### Survey of maximum shift of a host atom and defect formation energy in point defects in crystals that contain selenium

Calculations with MACE-MPA-0 in MACE 0.3.16 gave the maximum shift of a host atom and defect formation energy of the 9 point defects in crystals that contain selenium shown below.

```
crystal     crystal structure                                                    defect  max. shift of a host atom (Å)  defect formation energy (eV)
HfSnSe2S2                   –                       Hf vacancy, sheet, cell of 35 atoms                          0.747                           5.7
Mg4CdSe5                  R3m                Se vacancy (site 1 of 5), cell of 29 atoms                          1.086                           3.6
Cd6Se5S                    Cm                Cd vacancy (site 4 of 6), cell of 23 atoms                          0.219                           2.5
Pb2SeS                   R-3m                       Se-on-Pb antisite, cell of 28 atoms                          0.156                           2.1
Pb5Se3S2                 C2/m                Se vacancy (site 2 of 2), cell of 29 atoms                          0.214                           2.0
ScGa2InSe6              P-3m1                       Ga-on-Sc antisite, cell of 40 atoms                          1.423                           1.5
ZnAlInSe4                 I-4                         Cu interstitial, cell of 36 atoms                          0.110                           0.2
Pt3Te5Se                   R3         Se-on-Te antisite (site 1 of 3), cell of 36 atoms                          0.051                           0.2
Hf4Te4SeS3                  –  Se-on-Te antisite (site 1 of 2), sheet, cell of 36 atoms                          0.051                          -0.7
```

- The defect formation energy ranges from -0.7 eV for the Se-on-Te antisite in Hf4Te4SeS3 to 5.7 eV for the Hf vacancy in HfSnSe2S2.
- The defect formation energy and the maximum shift of a host atom broadly increase together across the table.
- Compare the Cd vacancy in Cd6Se5S and the Ga-on-Sc antisite in ScGa2InSe6. The defect formation energy is higher for the Cd vacancy in Cd6Se5S (2.5 eV) than for the Ga-on-Sc antisite in ScGa2InSe6 (1.5 eV), while the maximum shift of a host atom is smaller for the Cd vacancy in Cd6Se5S (0.219 Å) than for the Ga-on-Sc antisite in ScGa2InSe6 (1.423 Å).

Only neutral defects are considered. The pure elements serve as the reservoir for exchanged atoms.